**Maximum atomic spin moments of crystals that contain manganese**

Calculations with r2SCAN, run in VASP, supply the maximum atomic spin moments of the 9 crystals that contain manganese in the table. All calculations start from structures that PBE+U had already relaxed. The calculations play no part in the mean atomic mass, which the formula already gives.

\begin{tabular}{lrr}
\hline
crystal & mean atomic mass (u) & max. spin moment of an atom (μB) \\
\hline
HfMnTlF7 (Cmcm) & 57.1 & 4.7 \\
RbMg3MnF9 (P-6c2) & 27.5 & 4.6 \\
Na2MnFeF6 (P4/mbm) & 27.1 & 4.6 \\
MnGeO3 (R-3) & 35.1 & 4.5 \\
Li14MnFeO9 (P1) & 14.1 & 4.3 \\
CaMn4O7 (C2/c) & 31.0 & 3.9 \\
LiMn2O3F (Pnma) & 26.3 & 3.8 \\
Na6Mn7O14 (R-3) & 27.6 & 3.8 \\
Na2MnInF8 (Cmcm) & 30.6 & 3.7 \\
\hline
\end{tabular}

Across the table, the maximum atomic spin moment and the mean atomic mass appear unrelated. Na2MnInF8 has the smallest maximum atomic spin moment of the set and HfMnTlF7 the largest, with 3.7 μB and 4.7 μB. Some of these crystals exist only on paper, and calculations of this kind do not show whether all of them can be made.